### Exercise: band gaps of crystals of space group P-4m2 that contain tin

This exercise uses calculated data for 8 crystals of space group P-4m2 that contain tin. The table gives band gaps, obtained with LAK in VASP 6.6.1. Before these calculations, all structures had been relaxed with PBEsol. One column is not a calculated result. The mean atomic mass follows from the formula of each crystal.

| crystal | mean atomic mass (u) | band gap (eV) |
|---|---|---|
| Zr2NbSnO8 | 43.5 | 0.0 |
| ZrSnSe4 | 87.6 | 0.0 |
| HfSnTe4 | 134.6 | 0.0 |
| Au2PdSn2Sb | 143.3 | 0.0 |
| ZrTiNi2Sn2 | 82.3 | 0.6 |
| Hf2Ni2GeSn | 111.0 | 0.7 |
| SiSnC2 | 42.7 | 1.8 |
| SiGeSn2O8 | 38.8 | 3.3 |

Next we compare the band gap with the mean atomic mass. Crystals with a larger band gap mostly have a lower mean atomic mass. An example against the trend is Hf2Ni2GeSn compared with Zr2NbSnO8. With 0.7 eV against 0.0 eV, Hf2Ni2GeSn has the larger band gap. Its mean atomic mass, however, is higher: 111.0 u against 43.5 u.